Defect formation energy, outward shift of the neighbours and maximum shift of a host atom of point defects in crystals that contain oxygen

The table holds 9 point defects in crystals that contain oxygen with their defect formation energy, outward shift of the neighbours and maximum shift of a host atom, all calculated with SevenNet-0 using SevenNet.

| crystal | crystal structure | defect | defect formation energy (eV) | mean outward shift of neighbours (Å) | max. shift of a host atom (Å) |
|---|---|---|---|---|---|
| MgTa2O6 | Pmn2_1 | Ta vacancy, cell of 35 atoms | 16.49 | 0.2 | 1.03 |
| Sc2AlBiO6 | R3 | Sc vacancy (site 1 of 2), cell of 39 atoms | 9.29 | 0.2 | 0.61 |
| ScZn3GaO6 | R3m | Zn vacancy (site 3 of 3), cell of 32 atoms | 5.26 | 0.3 | 0.39 |
| LiAl5O8 | Pmna | O vacancy (site 2 of 3), cell of 27 atoms | 7.74 | −0.1 | 0.27 |
| BaZrO3 | cubic perovskite | Zr vacancy, cell of 39 atoms | 15.58 | 0.1 | 0.17 |
| In2CdO4 | Imma | Cd vacancy, cell of 27 atoms | 4.74 | 0.1 | 0.15 |
| SiGeO4 | Cmmm | Ge-on-Si antisite, cell of 24 atoms | 3.07 | 0.1 | 0.09 |
| YAlO3 | Imma | O vacancy (5-fold site), cell of 39 atoms | 8.12 | −0.1 | 0.08 |
| ZrHfO4 | Pmmn | Hf-on-Zr antisite, cell of 48 atoms | −0.62 | 0.0 | 0.03 |

The defect formation energy runs from −0.62 eV for the Hf-on-Zr antisite in ZrHfO4 up to 16.49 eV for the Ta vacancy in MgTa2O6. Where the maximum shift of a host atom is larger, the defect formation energy is usually higher too. The rule is not strict. Compare the Zn vacancy in ScZn3GaO6 and the Zr vacancy in BaZrO3. The maximum shift of a host atom of the Zn vacancy in ScZn3GaO6 is larger (0.39 Å against 0.17 Å), and still its defect formation energy is lower (5.26 eV against 15.58 eV). These are neutral defects, and their energies assume atoms are exchanged with the pure elements.